Table of mean nearest-neighbour distance and band gap for crystals that contain calcium

Using VASP 6.6.1 at the PBE level, we calculated the mean nearest-neighbour distance and band gap of 9 crystals that contain calcium. The results are tabulated below.

```json
[
  {"crystal": "Ca2ZrHfTe6", "structure": "P2_1/c", "mean nearest-neighbour distance (Å)": 2.94, "band gap (eV)": 0.2},
  {"crystal": "CaMn2Pb2", "structure": "I4/mmm", "mean nearest-neighbour distance (Å)": 2.91, "band gap (eV)": 0.0},
  {"crystal": "CaZnAsI", "structure": "Pmm2", "mean nearest-neighbour distance (Å)": 2.68, "band gap (eV)": 1.1},
  {"crystal": "Ca2ZrHfS6", "structure": "R3", "mean nearest-neighbour distance (Å)": 2.60, "band gap (eV)": 1.6},
  {"crystal": "CaSnO3", "structure": "cubic perovskite", "mean nearest-neighbour distance (Å)": 2.20, "band gap (eV)": 1.4},
  {"crystal": "CaCrO2", "structure": "P4/mmm", "mean nearest-neighbour distance (Å)": 2.10, "band gap (eV)": 0.0},
  {"crystal": "Ca3VN3", "structure": "Cmcm", "mean nearest-neighbour distance (Å)": 2.09, "band gap (eV)": 0.7},
  {"crystal": "CaCdCo4O8", "structure": "F-43m", "mean nearest-neighbour distance (Å)": 1.98, "band gap (eV)": 0.7},
  {"crystal": "Ca2ZnBN3", "structure": "I4/mmm", "mean nearest-neighbour distance (Å)": 1.84, "band gap (eV)": 0.0}
]
```

In this table, the mean nearest-neighbour distance and the band gap show no clear relationship. A near-identical mean nearest-neighbour distance, 2.10 Å for CaCrO2 and 2.09 Å for Ca3VN3, does not bring a similar band gap. The values are 0.0 eV and 0.7 eV.